19 crystals of space group Pmm2 were calculated with PBE in FLEUR MaX-R8.1. The table gives their densities of states near the Fermi level. Geometry relaxation was done separately, with PBEsol. Mean atomic mass needs no calculation. The formula fixes it.

| crystal | DOS within 0.2 eV of the Fermi level (states/eV per atom) | mean atomic mass (u) |
|---|---|---|
| GaC2N | 0.072 | 26.94 |
| TaNbP2 | 0.178 | 83.95 |
| RuOsB4 | 0.213 | 55.76 |
| Cu6GeSn | 0.258 | 71.58 |
| AlCu6Ge | 0.278 | 60.11 |
| GaCu6Sn | 0.282 | 71.21 |
| AlCd3Au3As | 0.288 | 128.76 |
| GaCu6Pb | 0.293 | 82.27 |
| InAg5SnSb | 0.305 | 111.83 |
| NiAg5Sn2 | 0.343 | 104.43 |
| Ag3Au3Bi2 | 0.349 | 166.56 |
| BaCaCd2Si2 | 0.400 | 76.40 |
| CoCuAgSn | 0.442 | 87.26 |
| Ni3Cu3Sn2 | 0.507 | 75.52 |
| TiNbSiGe | 0.609 | 60.37 |
| Co3Au3Sn2 | 1.075 | 125.64 |
| MgZr2Hf | 1.122 | 96.31 |
| Ti5Nb | 1.190 | 55.37 |
| MnCoNi5Pd | 1.315 | 64.22 |

No clear relation between density of states near the Fermi level and mean atomic mass appears in this table.

Some of these crystals exist only on paper, and calculations of this kind do not show which of them can be made.